# Calculated density of states near the Fermi level and distance to the site's neighbours of point defects in crystals that contain nickel

The table gives the density of states near the Fermi level and distance to the site's neighbours calculated for 10 point defects in crystals that contain nickel. The calculations were performed with the unnamed code at the PBEsol level.

| crystal | crystal structure | defect | DOS within 0.4 eV of the Fermi level (states/eV per atom) | mean distance to neighbours (Å) |
|---|---|---|---|---|
| In3Ni5AgAu7 | Amm2 | Ga-doped, cell of 32 atoms | 0.622 | 2.81 |
| Al3Ni2 | P-3m1 | Co-doped, cell of 45 atoms | 0.298 | 2.51 |
| Zn2Ni2SbAs | P4mm | Ga-doped, cell of 24 atoms | 0.374 | 2.66 |
| CaAl2Ni3 | P6/mmm | Zr-doped, cell of 36 atoms | 0.496 | 3.07 |
| Ni3Se4 | C2/m | Cl-doped, cell of 28 atoms | 0.618 | 2.45 |
| FeNiPt2 | P4/mmm | Au-doped, cell of 32 atoms | 0.967 | 2.73 |
| Al6NiPt3 | P3m1 | Cu-doped, cell of 30 atoms | 0.215 | 2.66 |
| NbNi3 | Pmmn | Mo-doped, cell of 32 atoms | 0.685 | 2.55 |
| MnNi3 | Cu3Au type | Pt-doped, cell of 32 atoms | 1.134 | 2.54 |
| Ni3Pt | R-3m | 4.17% Pd | 1.448 | 2.56 |

Of all entries, Zr-doped CaAl2Ni3 shows the largest distance to the site's neighbours (3.07 Å) and Cl-doped Ni3Se4 the smallest (2.45 Å). Within this set, the distance to the site's neighbours and the density of states near the Fermi level appear to be unrelated. Nearly the same distance to the site's neighbours is calculated for Mo-doped NbNi3 (2.55 Å) and Ni3Pt with 4.17% Pd (2.56 Å), while the values of the density of states near the Fermi level, 0.685 states/eV per atom and 1.448 states/eV per atom, are clearly different.